**Results for point defects in crystals that contain germanium: gap between filled and empty levels and outward shift of the neighbours**

The table lists the gap between filled and empty levels and outward shift of the neighbours of 8 point defects in crystals that contain germanium, calculated with r2SCAN in VASP 6.6.1.

```
crystal	crystal structure	defect	gap between filled and empty levels (eV)	mean outward shift of neighbours (Å)
SiGe3	P-6m2	Ge vacancy (site 2 of 3), cell of 31 atoms	0.00	-0.138
Si2GeSn	Pmm2	Si vacancy (next to 4 Sn), cell of 23 atoms	0.00	-0.367
SiGe4SnN8	C2/m	N vacancy (next to 3 Ge and 1 Si), cell of 27 atoms	0.00	0.039
Si14GeSn	P-42m	Ge-on-Si antisite (site 3 of 5), cell of 32 atoms	0.51	0.034
Si4GeSn	C222_1	Ge-on-Si antisite (next to 2 Ge and 2 Sn), cell of 24 atoms	0.60	0.034
Si4Ge3	Cm	Ge-on-Si antisite (site 4 of 8), cell of 28 atoms	0.72	0.037
GeSn3O8	R-3	O vacancy (next to 1 Ge and 2 Sn), cell of 23 atoms	1.51	-0.052
Ge4PbO9	C2	O vacancy (site 2 of 5), cell of 27 atoms	2.77	-0.111
```

Within this set of crystals, the outward shift of the neighbours cannot be inferred from the gap between filled and empty levels, since no clear connection between the two is present. Among the listed crystals, the outward shift of the neighbours of the N vacancy in SiGe4SnN8 is largest and that of the Si vacancy in Si2GeSn is smallest, with 0.039 Å and -0.367 Å respectively.